This table covers 11 single layers. The columns give mean nearest-neighbour distance and density of states near the Fermi level, calculated with PBE in Quantum ESPRESSO.

```
crystal     mean nearest-neighbour distance (Å)  DOS within 0.2 eV of the Fermi level (states/eV per atom)
ReSeS                                    2.4574                                                       0.65
HfTeSe2                                  2.6850                                                       0.11
AlSb                                     2.8109                                                       0.47
HfTaTe2Se2                               2.6991                                                       0.47
TaInPI                                   2.6261                                                       0.60
WIN                                      2.3294                                                       0.60
HfMoSe4                                  2.5941                                                       0.53
TiSnS4                                   2.4854                                                       0.14
V2SbPSe6                                 2.4256                                                       0.80
TaNb2VS8                                 2.4393                                                       0.54
NiSBr                                    2.3040                                                       0.63
```

V2SbPSe6 has the highest density of states near the Fermi level in the table, 0.80 states/eV per atom. The lowest density of states near the Fermi level belongs to HfTeSe2, with 0.11 states/eV per atom. Where the density of states near the Fermi level is higher, the mean nearest-neighbour distance is mostly smaller. ReSeS does not follow this. Its density of states near the Fermi level is higher than that of WIN, 0.65 states/eV per atom against 0.60 states/eV per atom. Yet its mean nearest-neighbour distance is larger: 2.4574 Å against 2.3294 Å. Of the crystals in the table, 3 contain hafnium. Mean density of states near the Fermi level of this group: 0.37 states/eV per atom. Mean density of states near the Fermi level of the others: 0.55 states/eV per atom.